Density, mean nearest-neighbour distance and effective electron mass of crystals of space group P2_1/c that contain oxygen

For 19 crystals of space group P2_1/c that contain oxygen, the table reports density, mean nearest-neighbour distance and effective electron mass as obtained from calculations with r2SCAN. These calculations were carried out in VASP 6.6.1. Mean atomic masses are fixed by the composition. They do not depend on the calculations.

| crystal | mean atomic mass (u) | density (g/cm³) | mean nearest-neighbour distance (Å) | electron mass (mₑ) |
|---|---|---|---|---|
| LiBO2 | 12.44 | 2.3 | 1.49 | 0.63 |
| NaCO2 | 16.75 | 2.4 | 1.52 | 2.59 |
| NaHSO4 | 17.15 | 2.5 | 1.45 | 0.55 |
| NaHSeO4 | 23.85 | 3.1 | 1.55 | 0.63 |
| GeS2O6 | 25.86 | 3.3 | 1.59 | 0.64 |
| ScOF | 26.65 | 3.8 | 2.09 | 2.59 |
| CuBO2 | 26.59 | 4.0 | 1.49 | 1.19 |
| TiSiO4 | 23.32 | 4.3 | 1.80 | 1.56 |
| ZrSiO4 | 30.55 | 5.0 | 1.82 | 1.03 |
| LuYAl2O6 | 41.38 | 5.7 | 1.84 | 0.42 |
| Ba2Sb2O5 | 66.46 | 6.2 | 2.13 | 0.57 |
| GeSnO4 | 42.56 | 6.6 | 1.92 | 0.23 |
| ScTaO4 | 48.32 | 6.7 | 1.99 | 0.68 |
| Sb2O5 | 46.22 | 6.7 | 1.94 | 0.24 |
| Sn2O3 | 57.08 | 6.7 | 2.08 | 0.89 |
| YTaO4 | 55.64 | 7.0 | 2.01 | 0.67 |
| HfZn2SiO6 | 43.33 | 7.4 | 1.87 | 0.36 |
| HfSiO4 | 45.10 | 7.6 | 1.82 | 1.37 |
| TaNO | 70.32 | 10.9 | 2.03 | 0.88 |

The data show a tendency for the mean atomic mass and the density to move together. A crystal with a higher mean atomic mass mostly has a higher density. A counterexample is found in Ba2Sb2O5 and HfZn2SiO6. With 66.46 u against 43.33 u, Ba2Sb2O5 has the higher mean atomic mass. With 6.2 g/cm³ against 7.4 g/cm³, its density is still lower than that of HfZn2SiO6. Although the atoms of Ba2Sb2O5 are heavier than those of HfZn2SiO6, Ba2Sb2O5 is less dense. The reason is its volume per atom of 17.871 Å³, compared with 9.690 Å³. Density is mean atomic mass divided by this volume. Averaged over the 3 crystals that contain tantalum, the density is 8.2 g/cm³. For the rest of the table the mean is 4.8 g/cm³.

Calculations of this kind do not show whether all of these crystals can be made. Some of them exist only on paper.